The table below lists the volume per atom and density of 19 crystals of space group I4mm, as calculated with r2SCAN in the unnamed code. Unlike the other columns, the mean atomic mass is not calculated but taken from the formula.

\begin{tabular}{lrrr}
\hline
crystal & volume per atom (Å³) & mean atomic mass (u) & density (g/cm³) \\
\hline
TaVS5 & 31.5 & 56 & 2.957 \\
CsRbTi4P2C2 & 24.0 & 50 & 3.430 \\
KNa3Ga6 & 24.2 & 53 & 3.607 \\
TaVO5 & 16.9 & 45 & 4.377 \\
TaNbO5 & 18.8 & 51 & 4.462 \\
WGeO5 & 16.0 & 48 & 4.991 \\
KLaRuO4 & 13.5 & 49 & 6.024 \\
BaSrRuO4 & 14.3 & 56 & 6.448 \\
SrTaZnO4 & 14.0 & 57 & 6.737 \\
BaTi2PbO6 & 13.0 & 54 & 6.837 \\
SrMnOsO4 & 12.8 & 57 & 7.352 \\
ZrTiPb2O6 & 13.6 & 65 & 7.935 \\
Ti3TaGe2 & 16.1 & 78 & 8.057 \\
Fe2CoNi2 & 11.3 & 58 & 8.431 \\
NbVMo & 15.6 & 80 & 8.531 \\
TiTaNbN3 & 10.3 & 61 & 9.761 \\
TiWGe & 15.5 & 101 & 10.903 \\
CuRh2Mo2 & 14.0 & 92 & 10.957 \\
Ta4Cr3RuN4 & 11.2 & 86 & 12.762 \\
\hline
\end{tabular}

TaVS5 shows the largest volume per atom in the table (31.5 Å³), while the smallest belongs to TiTaNbN3 (10.3 Å³). In general, a higher density goes together with a smaller volume per atom. Compare Ti3TaGe2 with KLaRuO4. The density is higher for Ti3TaGe2 (8.057 g/cm³, against 6.024 g/cm³), while the volume per atom of Ti3TaGe2 is larger (16.1 Å³, against 13.5 Å³). Its atoms being heavier on average (78 u against 49 u), Ti3TaGe2 is the denser of the two, even though its volume per atom is larger than that of KLaRuO4. Averaged over the 3 crystals that contain vanadium, the volume per atom is 21.3 Å³. For the remaining crystals the mean is 15.2 Å³.